### Table of elastic constant C11 and Young's modulus for crystals that contain platinum

Below you find the elastic constant C11 and Young's modulus of 13 crystals that contain platinum. None of these values were measured. They were calculated with PET-OMat-S in UPET 0.3.1.

| crystal | structure | C11 (GPa) | Young's modulus (GPa) |
|---|---|---|---|
| Ta2Pt | I4/mcm | 355.25 | 252.66 |
| FeNi3Pt | I4mm | 329.76 | 210.59 |
| Fe3CoNiPt | P4mm | 263.26 | 181.09 |
| Mn3Fe3Pt2 | P-4m2 | 174.43 | 181.10 |
| FeCoPt | I4mm | 266.50 | 111.26 |
| LaCu3Pt2 | P6/mmm | 179.39 | 125.33 |
| GdYPt2Sb2 | R3m | 160.44 | 120.79 |
| PtTe2 | Pa-3 | 109.51 | 51.95 |
| VCrCd2Pt2 | R3m | 118.34 | 35.52 |
| Sc4GaPt3 | R-3m | 175.79 | 83.02 |
| AlNiPt | P3m1 | 243.56 | 159.96 |
| ZnPtF6 | R-3 | 56.17 | 56.59 |
| Mn3Co3Pt2 | P-4m2 | 212.83 | 207.60 |

Now compare the Young's modulus with the elastic constant C11. Crystals with a higher Young's modulus mostly have a higher elastic constant C11 as well. This is a tendency, not a strict rule. The trend has exceptions, and Mn3Fe3Pt2 and FeCoPt are one example. Mn3Fe3Pt2 has a higher Young's modulus than FeCoPt (181.10 GPa versus 111.26 GPa). Still, the elastic constant C11 of Mn3Fe3Pt2 is lower (174.43 GPa versus 266.50 GPa). Some crystals contain nickel. There are 3 of them. On average, their elastic constant C11 is 278.86 GPa. For the others, the average is 180.87 GPa.